The surface energy and mean nearest-neighbour distance of 9 films with (100) faces are listed in the table below. All values were calculated with SevenNet-l3i5 in SevenNet 0.13.0.

\begin{tabular}{lrrrr}
\hline
crystal & crystal structure & film & surface energy (J/m²) & mean nearest-neighbour distance (Å) \\
\hline
LuNi2B2C(100) & I4/mmm & 3.5 Å & 1.790 & 1.80 \\
Ni2SiGe(100) & Pmn2\_1 & 6.8 Å & 1.428 & 2.29 \\
MnFeNi(100) & I4mm & 3.6 Å & 2.389 & 2.30 \\
HfNi2Si2(100) & I4/mmm & 5.6 Å & 1.763 & 2.36 \\
NiCu2(100) & C2/m & 7.6 Å & 1.943 & 2.43 \\
MnGaNi2(100) & I4/mmm & 5.6 Å & 1.556 & 2.49 \\
MgMnGe(100) & P4/nmm & 9.7 Å & 1.018 & 2.55 \\
Pb2SeS(100) & P4/nmm & 6.4 Å & 0.420 & 2.73 \\
Li2Mg(100) & Cmcm & 12.2 Å & 0.373 & 2.84 \\
\hline
\end{tabular}

Values of the surface energy range from 0.373 J/m² for Li2Mg(100) to 2.389 J/m² for MnFeNi(100). In most cases, the surface energy is lower where the mean nearest-neighbour distance is larger. One deviation is seen for NiCu2(100) compared with Ni2SiGe(100): the mean nearest-neighbour distance is larger for NiCu2(100) (2.43 Å) than for Ni2SiGe(100) (2.29 Å), whereas the surface energy of NiCu2(100) (1.943 J/m²) is higher than that of Ni2SiGe(100) (1.428 J/m²). A further exception is given by MnFeNi(100) and LuNi2B2C(100): MnFeNi(100) has the larger mean nearest-neighbour distance (2.30 Å against 1.80 Å), yet its surface energy of 2.389 J/m² is higher than that of LuNi2B2C(100) (1.790 J/m²). For Ni2SiGe(100) and MnFeNi(100), the mean nearest-neighbour distance is almost identical (2.29 Å against 2.30 Å), whereas the surface energy differs clearly (1.428 J/m² against 2.389 J/m²).